Below are PBE results for 7 mercury-doped crystals. The calculations were run in GPAW 26.7.0 and give the maximum gap near the Fermi level and substitution energy of each crystal.

| crystal | crystal structure | defect | max. gap near the Fermi level (eV) | substitution energy (eV) |
|---|---|---|---|---|
| ZnTe | zinc blende | Hg-doped, cell of 32 atoms | 0.968 | 0.63 |
| NaTeHO4 | P2_1/c | Hg-doped, cell of 28 atoms | 1.591 | 3.52 |
| Li4AgCl5 | R-3m | Hg-doped, cell of 30 atoms | 1.882 | 3.82 |
| Ba3Na2SrLi2H12 | P-4m2 | Hg-doped, cell of 40 atoms | 1.644 | 3.27 |
| Zn2CdS3 | R3 | Hg-doped, cell of 24 atoms | 1.208 | 1.44 |
| AlP | zinc blende | Hg-doped, cell of 54 atoms | 1.401 | 2.56 |
| Zn5SeS4 | I-4 | Hg-doped, cell of 30 atoms | 1.571 | 1.36 |

- The substitution energy of Hg-doped Li4AgCl5 is the highest in this set, at 3.82 eV. At the other end, Hg-doped ZnTe has a substitution energy of 0.63 eV.
- There is a tendency for maximum gap near the Fermi level and substitution energy to move in the same direction. Crystals with a larger maximum gap near the Fermi level mostly show a higher substitution energy.
- Hg-doped Ba3Na2SrLi2H12 and Hg-doped NaTeHO4 run against this trend. Hg-doped Ba3Na2SrLi2H12 has the larger maximum gap near the Fermi level (1.644 eV against 1.591 eV). Yet its substitution energy is lower, at 3.27 eV against 3.52 eV.

Defect energies are given for neutral defects. The reference for exchanged atoms is the pure elements.